## Elastic constant C44 and elastic constant C13 of crystals of two elements

This table contains calculated values of elastic constant C44 and elastic constant C13 for 6 crystals of two elements. All calculations were done in VASP 6.6.1 using r2SCAN+D4.

<table>
<tr><th>crystal</th><th>C44 (GPa)</th><th>C13 (GPa)</th></tr>
<tr><td>BiSe (P-3m1)</td><td>19.69</td><td>24.1</td></tr>
<tr><td>Bi2Se3 (R-3m)</td><td>16.75</td><td>17.9</td></tr>
<tr><td>Bi2Te3 (R-3m)</td><td>17.65</td><td>16.9</td></tr>
<tr><td>GaS (R-3m)</td><td>12.84</td><td>9.2</td></tr>
<tr><td>MgCl2 (R-3m)</td><td>4.97</td><td>6.6</td></tr>
<tr><td>MgI2 (R-3m)</td><td>4.42</td><td>4.8</td></tr>
</table>

- Of all crystals in the table, BiSe has the highest elastic constant C44, at 19.69 GPa. MgI2 has the lowest, at 4.42 GPa.
- Crystals with a higher elastic constant C13 mostly also have a higher elastic constant C44.
- One exception is Bi2Se3. Its elastic constant C13 is higher than that of Bi2Te3 (17.9 GPa against 16.9 GPa), but its elastic constant C44, 16.75 GPa, is lower than that of Bi2Te3, 17.65 GPa.
- For the 3 crystals that contain bismuth, the mean elastic constant C44 is 18.03 GPa. The rest have a mean of 7.41 GPa.